Calculations with PBEsol in GPAW gave the electron affinity and band gap shown here. The table contains 6 films with (11-20) faces. These calculations start from structures relaxed with PBE.

| crystal | crystal structure | film | electron affinity (eV) | band gap (eV) |
|---|---|---|---|---|
| MgZnTe2(11-20) | P3m1 | 13.4 Å | 3.7 | 1.83 |
| Si3Ge(11-20) | P3m1 | 7.8 Å, H-capped | 3.0 | 1.73 |
| AlBiO3(11-20) | R3c | 5.4 Å | 2.6 | 2.41 |
| GeSn2C(11-20) | R3m | 7.9 Å | 4.0 | 0.15 |
| AlB2P3(11-20) | P3m1 | 8.5 Å | 4.8 | 0.42 |
| InBP2(11-20) | R3m | 3.7 Å | 4.3 | 1.12 |

The largest value of the electron affinity is 4.8 eV, for AlB2P3(11-20). The smallest is 2.6 eV, for AlBiO3(11-20). In most cases, the crystal with the larger electron affinity has the smaller band gap. Some pairs break this pattern. MgZnTe2(11-20) and Si3Ge(11-20) go against this tendency. MgZnTe2(11-20) has the larger electron affinity of the two (3.7 eV against 3.0 eV). Yet its band gap is larger (1.83 eV against 1.73 eV).